**Crystals that contain germanium: formation energy, density and volume per atom**

The table covers 12 crystals that contain germanium. Its columns give the formation energy, density and volume per atom, as calculated with RPBE in GPAW 26.7.0.

```
crystal    structure  formation energy (eV/atom)  density (g/cm³)  volume per atom (Å³)
TaWGe4        P4/mmm                       -0.03            11.22                16.166
PdRuGe2       Pmn2_1                       -0.35             9.19                15.936
MoGe2           Pnma                       -0.14             8.21                16.264
GeSn3Pb2        Imm2                        0.12             6.16                37.880
Ge2SnPb        P-4m2                        0.12             6.01                32.559
Ge4Te3S        Pm-3m                       -0.01             5.58                26.230
SiGe3O8         Pmm2                       -1.60             5.41                 9.564
ZrSi2GeO8       Cmm2                       -2.18             4.85                 9.931
SiGeSn2        P-4m2                        0.09             4.73                29.695
Ge4TeS3        Pm-3m                       -0.03             4.70                22.733
Si4GeSn         P3m1                        0.10             3.52                23.854
Si4GeC          P3m1                        0.36             3.03                17.970
```

The formation energy and the volume per atom tend to rise together. A higher formation energy usually goes with a larger volume per atom. Si4GeC and SiGeSn2 are an exception. Si4GeC has the higher formation energy (0.36 eV/atom against 0.09 eV/atom). Yet its volume per atom is smaller, at 17.970 Å³ against 29.695 Å³. Si4GeC has the highest formation energy in the table (0.36 eV/atom). The lowest belongs to ZrSi2GeO8 (-2.18 eV/atom).

Volumes calculated with RPBE are usually slightly larger than measured, so the densities come out slightly too low.